# Effective electron mass and minimum direct gap for a set of crystals that contain nitrogen

For 10 crystals that contain nitrogen, the effective electron mass and minimum direct gap were calculated with PBEsol. The calculations were run in VASP 6.6.1, and the results are collected in the table below. The mean atomic mass is not a calculated result. It follows directly from the chemical formula.

| crystal | structure | electron mass (mₑ) | minimum direct gap (eV) | mean atomic mass (u) |
|---|---|---|---|---|
| ZrSn2N4 | R3m | 0.173 | 1.0 | 55.0 |
| Na6I3N | Fm-3m | 0.196 | 0.7 | 53.3 |
| Al2InP2N | I-4m2 | 0.081 | 0.3 | 40.8 |
| AlGa2BN4 | Cm | 0.307 | 2.8 | 29.2 |
| Sc3In5N8 | P-42m | 0.253 | 1.2 | 51.3 |
| Si3Ge3N8 | P31c | 0.370 | 3.6 | 29.6 |
| YIn4N5 | R-3m | 0.101 | 0.5 | 61.8 |
| Sc3BN4 | Pm | 0.884 | 0.9 | 25.2 |
| AlGa2In3N6 | Cm | 0.097 | 0.7 | 49.6 |
| Ga3AlN4 | R3m | 0.192 | 2.1 | 36.5 |

The table shows a tendency for the effective electron mass to grow as the minimum direct gap grows. Ga3AlN4 and Sc3BN4 run against this tendency. Ga3AlN4 has the larger minimum direct gap (2.1 eV against 0.9 eV), yet its effective electron mass is smaller (0.192 mₑ against 0.884 mₑ).

ZrSn2N4 and Na6I3N form a second exception. ZrSn2N4 has the larger minimum direct gap of the two, at 1.0 eV against 0.7 eV. Its effective electron mass, however, is smaller than that of Na6I3N, at 0.173 mₑ against 0.196 mₑ. Among the 4 entries that contain indium, the mean minimum direct gap is 0.7 eV. Among the other entries, it is 1.9 eV.